# A table of lattice parameter a and density for crystals with the rock-salt structure

Take 11 crystals with the rock-salt structure. Their lattice parameter a and density were worked out with PBE in VASP 6.6.1, and that is what the table shows.

```
crystal	a (Å)	density (g/cm³)
CeAs	5.952	6.78
KC	5.992	1.58
RbCl	6.700	2.67
YHg	6.153	8.25
AgBi	5.958	9.95
BaTe	7.089	4.94
TiSn	5.601	6.30
SbP	5.631	5.68
CaH	5.152	2.00
GeBr	6.052	4.57
AuW	5.362	16.41
```

Of all the crystals here, the lattice parameter a is largest for BaTe (7.089 Å) and smallest for CaH (5.152 Å). If you try to line up the lattice parameters a against the densities, no clear pattern comes out for these crystals. The lattice parameter a of KC is 5.992 Å and that of AgBi is 5.958 Å, about the same. Their densities, though, come out quite different: 1.58 g/cm³ and 9.95 g/cm³.